# Table of films that contain vanadium with surface energy, mean nearest-neighbour distance and work function

This table covers 10 films that contain vanadium. For each crystal it gives the surface energy, mean nearest-neighbour distance and work function. The values come from calculations with PBEsol in VASP.

```
crystal        crystal structure    film  surface energy (J/m²)  mean nearest-neighbour distance (Å)  work function (eV)
TaVC(11-20)                 P3m1   4.5 Å                  3.606                                2.009               3.771
ZrVWC2(11-20)                R3m   9.3 Å                  3.132                                2.057               3.551
VNi3(100)                 I4/mmm   5.2 Å                  3.060                                2.410               4.740
VInC2(11-20)                 R3m   5.1 Å                  1.754                                1.907               4.078
VZn3(111)             Cu3Au type   4.3 Å                  1.660                                2.497               4.389
HfVO4(100)                  Cmmm   9.8 Å                  0.954                                1.902               6.262
TaVO4(100)                 I-4m2   7.7 Å                  0.903                                1.912               4.407
VSb2(101)                 I4/mcm  10.5 Å                  0.877                                2.648               4.233
V2Te2S(11-20)              P-6m2   7.5 Å                  0.563                                2.410               4.917
VSbSe4(110)                 Imma  10.3 Å                  0.209                                2.451               5.231
```

Crystals with a higher surface energy mostly have a smaller work function. The tendency does not hold for VNi3(100) and VSb2(101). The surface energy of VNi3(100) is 3.060 J/m², that of VSb2(101) is 0.877 J/m². The work function of VNi3(100) is 4.740 eV, that of VSb2(101) is 4.233 eV, so it is larger for VNi3(100). The highest surface energy in the table belongs to TaVC(11-20), at 3.606 J/m². The lowest belongs to VSbSe4(110), at 0.209 J/m². Split the table into two groups. The 3 crystals that contain carbon have a mean surface energy of 2.831 J/m². The rest have a mean of 1.175 J/m².